Calculated values of Poisson's ratio, bulk modulus and mean nearest-neighbour distance for 8 crystals of space group Pm that contain oxygen follow. Method: SevenNet-0+D3(BJ), program: SevenNet.

| crystal | Poisson's ratio | bulk modulus (GPa) | mean nearest-neighbour distance (Å) |
|---|---|---|---|
| Sb2AsPO8 | 0.270 | 35 | 1.6996 |
| Al4SnPbO8 | 0.271 | 62 | 1.8355 |
| Li8Ge2SO7 | 0.281 | 72 | 1.8711 |
| Na2AsPH8O10 | 0.307 | 36 | 1.2888 |
| CaHfTiPbO6 | 0.313 | 113 | 2.0313 |
| Mg2CdSnO4 | 0.322 | 97 | 2.0896 |
| MgZnSn2O6 | 0.375 | 156 | 2.0416 |
| MgHg3O4 | 0.448 | 95 | 2.1213 |

A higher bulk modulus tends to go with a larger mean nearest-neighbour distance in this set. Compare CaHfTiPbO6 with MgHg3O4: bulk modulus 113 GPa and 95 GPa, mean nearest-neighbour distance 2.0313 Å and 2.1213 Å. Here the higher bulk modulus comes with the smaller mean nearest-neighbour distance. Mean bulk modulus: 116 GPa for the 3 entries that contain magnesium, 64 GPa for the rest.